## Results for crystals of space group Fm-3m: elastic constant C12, shear modulus and elastic constant C11

The table below lists the elastic constant C12, shear modulus and elastic constant C11 I have calculated so far for 10 crystals of space group Fm-3m, using PET-MAD-S 1.6 in UPET.

```
crystal,C12 (GPa),shear modulus (GPa),C11 (GPa)
Cs2NaYCl6,9.76,12.6,43.06
Cs2CaZnBr6,17.85,13.4,42.06
LaSc3,37.28,14.2,44.24
Li3Pb,23.39,16.2,33.86
BaSrSn6,32.04,19.2,58.79
Cs2CdPbH6,22.09,19.3,45.82
Ba2MgWSe6,38.86,25.0,96.90
Ba2LaTaO6,57.17,51.8,257.39
Sr2MgWO6,79.25,93.0,259.67
Ba2VGaO6,122.10,104.6,265.22
```

Of the crystals in the table, Ba2VGaO6 has the highest shear modulus (104.6 GPa) and Cs2NaYCl6 the lowest shear modulus (12.6 GPa). On the whole, a higher shear modulus is mostly found in the crystals whose elastic constant C11 is higher. I note an exception in Cs2NaYCl6 compared with Li3Pb: its elastic constant C11 is higher (43.06 GPa versus 33.86 GPa), while its shear modulus is lower (12.6 GPa versus 16.2 GPa).